Calculations with PBE in SIESTA 5.4.2 were carried out for 10 crystals of four elements. The table lists the resulting degree of spin polarisation near the Fermi level, density of states near the Fermi level and maximum atomic spin moment. Structural relaxation had been done separately, with PBEsol.

```
crystal      structure  degree of spin polarisation (%)  DOS within 0.2 eV of the Fermi level (states/eV per atom)  max. spin moment of an atom (μB)
La2TiFeO6          R-3                            100.0                                                       0.32                              3.60
Mn2CoPdGe2       P-6m2                             17.9                                                       0.73                              3.12
CrInFeCu          P4mm                             42.5                                                       0.86                              3.03
RbCrCuN2         P-4m2                             87.7                                                       0.30                              2.04
Co2Ni3Pd2Pt       Pmm2                             77.0                                                       1.42                              1.91
FeAgPd2O4         C2/m                             25.2                                                       0.61                              1.83
MgCoPb2O4       P4/mmm                             30.3                                                       0.43                              0.70
Cu2SiGeO6           R3                             18.4                                                       0.90                              0.60
Co2Ru2Si3Ge         Pm                              2.5                                                       0.64                              0.46
Al4Co2NiIr        Pmmm                             10.2                                                       0.46                              0.30
```

The degree of spin polarisation near the Fermi level was highest for La2TiFeO6 (100.0 %) and lowest for Co2Ru2Si3Ge (2.5 %). As a rule, where the degree of spin polarisation near the Fermi level was higher, the maximum atomic spin moment was larger too. The trend did not hold for Co2Ni3Pd2Pt compared with Mn2CoPdGe2. Although Co2Ni3Pd2Pt had the higher degree of spin polarisation near the Fermi level (77.0 % versus 17.9 %), its maximum atomic spin moment (1.91 μB) was smaller than that of Mn2CoPdGe2 (3.12 μB). Of the entries, 3 contain germanium. Their mean degree of spin polarisation near the Fermi level was 12.9 %, against 53.3 % for the others.